## Calculated values of maximum shift of a host atom and defect formation energy for point defects in crystals that contain molybdenum

The maximum shift of a host atom and defect formation energy of 6 point defects in crystals that contain molybdenum were computed at the rev-vdW-DF2 level with VASP. The table below gives the results.

```
crystal    crystal structure                                                                       defect  max. shift of a host atom (Å)  defect formation energy (eV)
Mo2Te2SeS               P3m1                                           S-on-Se antisite, cell of 24 atoms                           0.03                        -0.481
WMoTe2S2               P-6m2                                           S-on-Te antisite, cell of 24 atoms                           0.05                        -1.479
WMoTe3Se                  Cm                                   Te vacancy (site 6 of 6), cell of 23 atoms                           0.09                         2.815
TaMoSe2S2              P-6m2                                            Ta interstitial, cell of 25 atoms                           0.17                         0.400
WMoTe2Se2               P3m1  W interstitial, +2.25% biaxial strain in the (0001) plane, cell of 25 atoms                           0.44                         4.344
MoTe2               P6_3/mmc                                          Te-on-Mo antisite, cell of 24 atoms                           0.62                         2.459
```

Where the maximum shift of a host atom was larger, the defect formation energy was usually higher too. The S-on-Te antisite in WMoTe2S2 (maximum shift of a host atom 0.05 Å, defect formation energy -1.479 eV) and the S-on-Se antisite in Mo2Te2SeS (maximum shift of a host atom 0.03 Å, defect formation energy -0.481 eV) did not fit: the crystal with the larger maximum shift of a host atom had the lower defect formation energy. The mean defect formation energy was -0.520 eV for the 3 crystals that contain sulfur and 3.206 eV for all other entries.

Defect energies were given for neutral defects, with atoms exchanged against the pure elements.